Calculated band gap and formation energy of crystals that contain lutetium

The band gap and formation energy of 14 crystals that contain lutetium were computed with GPAW 26.7.0, using r2SCAN, and are shown in the following table. Unlike the other columns, the mean atomic mass is taken from the formula, not from the calculations.

| crystal | band gap (eV) | mean atomic mass (u) | formation energy (eV/atom) |
|---|---|---|---|
| LuYZn17 (R3m) | 0.00 | 72.39 | −0.255 |
| LuInCuAu (F-43m) | 0.00 | 137.58 | −0.542 |
| LuNi2B2C (I4/mmm) | 0.00 | 54.33 | −0.570 |
| LuCdCuAs2 (P3m1) | 0.19 | 100.15 | −0.701 |
| Lu3InC (Pm-3m) | 0.00 | 130.35 | −0.746 |
| LiLu2Pt (Heusler) | 0.00 | 137.99 | −0.763 |
| LuPd2Si2 (I4/mmm) | 0.00 | 88.80 | −0.904 |
| LuBi (rock salt) | 0.00 | 191.97 | −0.928 |
| LuPt2Si2 (I4/mmm) | 0.00 | 124.26 | −1.006 |
| LuPO3 (R-3c) | 0.00 | 50.79 | −2.123 |
| LuInO3 (R-3c) | 1.92 | 67.56 | −2.656 |
| LuY2ScO6 (I-42m) | 2.27 | 49.37 | −3.165 |
| Lu3InO6 (Pm) | 2.59 | 73.57 | −3.243 |
| LuScTi2O7 (C2/m) | 4.17 | 38.88 | −3.566 |

In most cases, the crystals with a higher formation energy are those with a smaller band gap. Compare LuCdCuAs2 with LuPt2Si2. The formation energy of LuCdCuAs2 is higher (−0.701 eV/atom against −1.006 eV/atom), while its band gap is larger (0.19 eV against 0.00 eV), contrary to the tendency. The 5 crystals that contain oxygen have a mean formation energy of −2.951 eV/atom. For the others, the mean is −0.713 eV/atom.